Take 14 crystals of three elements. Their volume per atom, formation energy and density were worked out with MACE-MPA-0 in MACE 0.3.16, and that is what the table shows.

<table>
<tr><th>crystal</th><th>structure</th><th>volume per atom (Å³)</th><th>formation energy (eV/atom)</th><th>density (g/cm³)</th></tr>
<tr><td>ScBiO3</td><td>Cm</td><td>14.29</td><td>-2.43</td><td>7.02</td></tr>
<tr><td>Mg2CdO3</td><td>R3</td><td>13.68</td><td>-2.20</td><td>4.23</td></tr>
<tr><td>Sc3GaN4</td><td>P-6m2</td><td>12.95</td><td>-1.44</td><td>4.18</td></tr>
<tr><td>Sr2CuS3</td><td>Immm</td><td>24.18</td><td>-1.42</td><td>3.83</td></tr>
<tr><td>Hf4CN</td><td>P-42_1m</td><td>15.93</td><td>-0.98</td><td>12.86</td></tr>
<tr><td>SrSnSe3</td><td>Pnma</td><td>27.98</td><td>-0.94</td><td>5.26</td></tr>
<tr><td>Sr2CdPt2</td><td>Immm</td><td>25.45</td><td>-0.75</td><td>8.84</td></tr>
<tr><td>ZrFe2Si2</td><td>I4/mmm</td><td>13.95</td><td>-0.65</td><td>6.17</td></tr>
<tr><td>MgCd2Te3</td><td>I-4m2</td><td>36.12</td><td>-0.62</td><td>4.84</td></tr>
<tr><td>TbCdAs</td><td>P-6m2</td><td>23.22</td><td>-0.51</td><td>8.25</td></tr>
<tr><td>MnFeB2</td><td>P2_1/m</td><td>7.80</td><td>-0.47</td><td>7.05</td></tr>
<tr><td>YTaGe2</td><td>Pmc2_1</td><td>19.25</td><td>-0.41</td><td>8.95</td></tr>
<tr><td>GdAl3Ag</td><td>I4mm</td><td>20.07</td><td>-0.37</td><td>5.73</td></tr>
<tr><td>Al4CuAg</td><td>P4/mmm</td><td>18.41</td><td>0.11</td><td>4.20</td></tr>
</table>

Al4CuAg comes out with the highest formation energy in the table, 0.11 eV/atom, while ScBiO3 has the lowest, -2.43 eV/atom. If you try to line up the densities against the formation energies, no clear pattern comes out for these crystals. The density of Sc3GaN4 is 4.18 g/cm³ and that of Al4CuAg is 4.20 g/cm³, about the same. Their formation energies, though, come out quite different: -1.44 eV/atom and 0.11 eV/atom.